# Computed lattice parameter a, elastic constant C33 and bulk modulus for crystals of space group R3m that contain carbon

Calculated values of lattice parameter a, elastic constant C33 and bulk modulus are given below for 15 crystals of space group R3m that contain carbon. All calculations were performed with PBEsol in VASP 6.6.1.

```
crystal   a (Å)  C33 (GPa)  bulk modulus (GPa)
LiCSN     4.168         61               15.92
NaCNO     3.608         94               27.06
B2CS      2.891        117              149.11
Al2TeC    3.626        120               66.46
Li2Mg2CO  3.669        121               77.68
CuTeCN    4.271        158               42.43
ZrTiC     3.187        205              134.13
TiNbC     3.093        273              183.44
ZrNbC     3.211        276              171.13
VAlC2     3.251        279              173.43
HfNbC     3.186        308              184.64
SiSnC2    3.322        402              169.43
TiSi3C4   3.123        454              204.54
WSiC2     3.089        463              233.44
TiNb3CN3  3.083        493              307.74
```

Crystals with a higher bulk modulus mostly have a higher elastic constant C33 as well. An exception is seen for B2CS and CuTeCN: B2CS has the higher bulk modulus of the two (149.11 GPa against 42.43 GPa), yet its elastic constant C33 is lower (117 GPa against 158 GPa). A second departure is seen between TiNbC and SiSnC2. The bulk modulus is higher for TiNbC (183.44 GPa) than for SiSnC2 (169.43 GPa), whereas the elastic constant C33 is lower for TiNbC (273 GPa) than for SiSnC2 (402 GPa). The elastic constant C33 ranges from 61 GPa for LiCSN to 493 GPa for TiNb3CN3.